## Lattice parameter a and band gap for a set of crystals with the half-Heusler structure that contain carbon: calculated values

Calculations with r2SCAN in VASP were carried out for 6 crystals with the half-Heusler structure that contain carbon. The table gives the resulting lattice parameter a and band gap.

```
crystal  a (Å)  band gap (eV)
GaCuC    5.099          0.000
GaAgC    5.498          0.000
LiTlC    5.552          0.000
LiInC    5.375          0.346
LiAlC    4.897          1.172
LiGaC    4.949          1.281
```

The band gap does not follow a monotonic course in the series LiAlC 1.172 eV, LiGaC 1.281 eV, LiInC 0.346 eV, LiTlC 0.000 eV, even though only one element varies, down a group of the periodic table. Crystals with a larger lattice parameter a tend to have a smaller band gap, although the relation is not strict. Not every pair follows the trend, however. LiInC has a larger lattice parameter a than GaCuC, with 5.375 Å compared with 5.099 Å, but its band gap of 0.346 eV is larger than the 0.000 eV of GaCuC.